## Young's modulus and longitudinal speed of sound computed for crystals of three elements

The table lists the Young's modulus and longitudinal speed of sound of 7 crystals of three elements, calculated with MACE-MPA-0 in MACE 0.3.16.

| crystal | structure | Young's modulus (GPa) | longitudinal speed of sound (km/s) |
|---|---|---|---|
| SiGe5Sb8 | Pm | 24 | 2.53 |
| La3ZnO4 | P-43m | 28 | 4.31 |
| FeAgAs | P4/nmm | 79 | 4.16 |
| TiNbMo2 | Imm2 | 177 | 5.91 |
| CoNiCu2 | Pmm2 | 184 | 5.34 |
| NiPtW2 | C2/m | 198 | 4.55 |
| FeNiB | Amm2 | 286 | 6.94 |

- Crystals with a higher longitudinal speed of sound mostly have a higher Young's modulus as well.
- The tendency does not hold for TiNbMo2 and NiPtW2. Although TiNbMo2 has a higher longitudinal speed of sound (5.91 km/s against 4.55 km/s), its Young's modulus of 177 GPa is lower than the 198 GPa of NiPtW2.
- For the 3 entries that contain nickel, the mean longitudinal speed of sound comes to 5.61 km/s. The other entries average 4.23 km/s.
- FeNiB has the highest longitudinal speed of sound in the table, 6.94 km/s, and SiGe5Sb8 has the lowest longitudinal speed of sound, 2.53 km/s.